## Results for crystals of two elements: Fermi velocity and volume per atom

This table holds calculated Fermi velocity and volume per atom for 16 crystals of two elements, obtained with PBEsol in GPAW. The mean atomic mass needed no calculation beyond the formula.

| crystal | mean atomic mass (u) | mean Fermi velocity (×10⁵ m/s) | volume per atom (Å³) |
|---|---|---|---|
| VN (wurtzite) | 32.5 | 2.256 | 10.5 |
| Ti3W (P2/m) | 81.9 | 2.272 | 16.1 |
| MnAl (CsCl type) | 41.0 | 2.674 | 12.4 |
| Ti2Cu (I4/mmm) | 53.1 | 3.296 | 14.9 |
| TaN (zinc blende) | 97.5 | 3.625 | 13.1 |
| NiB (NiAs type) | 34.8 | 3.864 | 8.3 |
| ScS (NiAs type) | 38.5 | 4.083 | 17.4 |
| PtRh3 (Cu3Au type) | 126.0 | 4.100 | 14.0 |
| MoB (Cmcm) | 53.4 | 5.798 | 10.2 |
| CuMo (R-3m) | 79.7 | 5.801 | 13.7 |
| WSe3 (ReO3 type) | 105.2 | 5.985 | 29.2 |
| NbGe2 (I4/mmm) | 79.4 | 7.057 | 15.9 |
| CdPt (R-3m) | 153.7 | 7.101 | 16.7 |
| InAu (P3m1) | 155.9 | 8.981 | 22.3 |
| GaPb (C2/m) | 138.5 | 11.349 | 24.0 |
| AlAu (Cmmm) | 112.0 | 12.993 | 16.6 |

AlAu had the highest Fermi velocity, 12.993 ×10⁵ m/s, and VN the lowest, 2.256 ×10⁵ m/s. On the whole, the Fermi velocity rose with the mean atomic mass, though not in every case. This did not hold for Ti3W and ScS. Ti3W had a higher mean atomic mass (81.9 u, against 38.5 u for ScS), and yet its Fermi velocity was lower: 2.272 ×10⁵ m/s against 4.083 ×10⁵ m/s.